The Debye temperature and longitudinal speed of sound of crystals of space group Pmmm

Calculations with PET-MAD-S 1.6 in UPET 0.3.1 give the Debye temperature and longitudinal speed of sound of 10 crystals of space group Pmmm, collected in the table.

```
crystal,elastic Debye temperature (K),longitudinal speed of sound (km/s)
ZrAlB4,744.7,8.333
TiVSi2,534.9,7.129
W3GeO8,574.6,6.848
HfTiW2O8,483.8,6.477
ZrVSi2,454.8,6.321
ZrTa3C4,508.0,6.010
HfVSi2,369.9,5.251
Ag3Pt,204.4,3.436
Pb4SeS3,203.1,3.413
CsPbIF2,107.3,2.497
```

Crystals with a higher Debye temperature tend to have a higher longitudinal speed of sound as well. W3GeO8 departs from this trend: its Debye temperature of 574.6 K exceeds the 534.9 K of TiVSi2, yet its longitudinal speed of sound of 6.848 km/s is lower than the 7.129 km/s of TiVSi2. Averaged over the 3 crystals that contain zirconium, the Debye temperature is 569.2 K. The remaining crystals average 354.0 K. The Debye temperature drops steadily as one element descends its group: TiVSi2 534.9 K, ZrVSi2 454.8 K, HfVSi2 369.9 K. With 744.7 K, ZrAlB4 shows the highest Debye temperature. CsPbIF2 shows the lowest, with 107.3 K.